### Elastic constant C33, elastic constant C12 and elastic constant C44 in a set of crystals that contain aluminium

The table lists the elastic constant C33, elastic constant C12 and elastic constant C44 of 12 crystals that contain aluminium, calculated with SevenNet-l3i5 in SevenNet 0.13.0.

```
crystal	C33 (GPa)	C12 (GPa)	C44 (GPa)
Al2CuAuO4 (P-6m2)	437.02	97.23	32
Al2WMoN4 (P3m1)	406.29	132.72	42
Al2Co9Ge (P-3m1)	319.85	114.47	47
Ti3Ta3Al2C4 (P3m1)	281.77	131.80	79
Ta2Al3C4 (P6_3/mmc)	273.11	238.88	72
CrAl5CuW (P4/mmm)	250.05	166.53	58
AlCoCuIr (I-4m2)	244.35	228.47	73
YAlO3 (R32)	211.89	142.21	67
Al3NiPtRu (P4mm)	211.00	165.39	48
Al10CuPt4 (I4/mmm)	132.00	92.24	21
SrAl2Ge2O8 (P-3)	118.68	70.65	27
Al3Ga2Sb2P3 (R3m)	113.59	42.40	30
```

Crystals with a higher elastic constant C44 mostly have a higher elastic constant C12 as well. Ti3Ta3Al2C4 and CrAl5CuW break the pattern. The elastic constant C44 is 79 GPa for Ti3Ta3Al2C4 and 58 GPa for CrAl5CuW, yet the elastic constant C12 of Ti3Ta3Al2C4, 131.80 GPa, is lower than the 166.53 GPa of CrAl5CuW. The tendency also fails for Al3Ga2Sb2P3 and Al10CuPt4. Although Al3Ga2Sb2P3 has the higher elastic constant C44, 30 GPa against 21 GPa for Al10CuPt4, its elastic constant C12 of 42.40 GPa is lower than that of Al10CuPt4, which is 92.24 GPa.